Computed values of volume per atom and density for crystals of space group Pnma

This table holds calculated volume per atom and density for 8 crystals of space group Pnma. I ran the calculations in VASP at the PBE level.

```
crystal  volume per atom (Å³)  density (g/cm³)
AlN                      12.1             2.82
RuP                      13.6             8.09
Si2N                     14.0             2.78
PtGe                     16.9            13.17
CsGaH4                   21.0             2.72
GeS                      21.9             3.97
Cl                       26.8             2.19
ZrBiBr                   29.8             7.07
```

- The volume per atom ranges from 12.1 Å³ for AlN to 29.8 Å³ for ZrBiBr.
- I see no clear relation between the density and the volume per atom in this table.
- The density follows from two quantities, the mean atomic mass and the volume per atom. Dividing the first (in u) by the second (in Å³) and multiplying by 1.6605 yields g/cm³.